Maximum atomic spin moment and mean nearest-neighbour distance of films with (110) faces

This entry holds the maximum atomic spin moment and mean nearest-neighbour distance of 8 films with (110) faces, as calculated with PBEsol in VASP 6.6.1.

```
crystal        crystal structure                     film  max. spin moment of an atom (μB)  mean nearest-neighbour distance (Å)
CoPt(110)                 P4/mmm                   11.3 Å                              1.96                               2.5613
Fe3Sn(110)                 Fm-3m                    8.4 Å                              2.62                               2.4786
Ti2GaCo3(110)                  –  12 Å, Ga at the surface                              0.43                               2.4259
FeCo3(110)                  Pmmm                    8.0 Å                              2.71                               2.4122
ZrGaCo2(110)             Heusler                    4.2 Å                              0.00                               2.4038
Co5Pd(110)                P4/mmm                    5.4 Å                              1.94                               2.4020
Co(110)                      fcc                    8.6 Å                              1.82                               2.3575
Co4Rh(110)                  I4/m                    4.0 Å                              1.98                               2.3538
```

The maximum atomic spin moment is largest for FeCo3(110), with 2.71 μB, and smallest for ZrGaCo2(110), with 0.00 μB. Across these crystals, the mean nearest-neighbour distance does not follow the maximum atomic spin moment in any obvious way.